The table below lists ionisation energy, band gap and electron affinity for 11 films with (11-20) faces. All values were calculated with PBEsol in GPAW.

| crystal | crystal structure | film | ionisation energy (eV) | band gap (eV) | electron affinity (eV) |
|---|---|---|---|---|---|
| GaBAs2(11-20) | R3m | 7.4 Å | 5.0 | 0.6 | 4.4 |
| Mg2ZnS3(11-20) | P-3m1 | 5.4 Å | 4.6 | 0.2 | 4.4 |
| AlH3(11-20) | R-3c | 8.8 Å | 6.4 | 2.1 | 4.3 |
| GeSn3C2(11-20) | P3m1 | 3.7 Å | 4.8 | 0.6 | 4.2 |
| Al3BiSbAs(11-20) | P3m1 | 8.6 Å | 4.8 | 0.6 | 4.2 |
| AgHF2(11-20) | R-3m | 5.6 Å | 5.9 | 2.0 | 3.9 |
| VAlC2(11-20) | R3m | 6.5 Å | 4.5 | 0.6 | 3.9 |
| ZrSiC2(11-20) | P6_3mc | 5.0 Å | 3.8 | 0.2 | 3.7 |
| Ge(11-20) | R-3 | 6.2 Å, H-capped | 4.7 | 1.1 | 3.7 |
| MgZnTe2(11-20) | R3m | 11.0 Å | 5.5 | 1.9 | 3.6 |
| SiGe(11-20) | P3m1 | 3.9 Å, H-capped | 5.0 | 2.1 | 2.9 |

The band gap and the ionisation energy broadly rise together: where the band gap is larger, the ionisation energy is mostly higher. An exception appears for Ge(11-20) and GaBAs2(11-20), where Ge(11-20) has the larger band gap (1.1 eV against 0.6 eV) but a lower ionisation energy (4.7 eV against 5.0 eV). In this set, the ionisation energy spans 3.8 eV (ZrSiC2(11-20)) to 6.4 eV (AlH3(11-20)).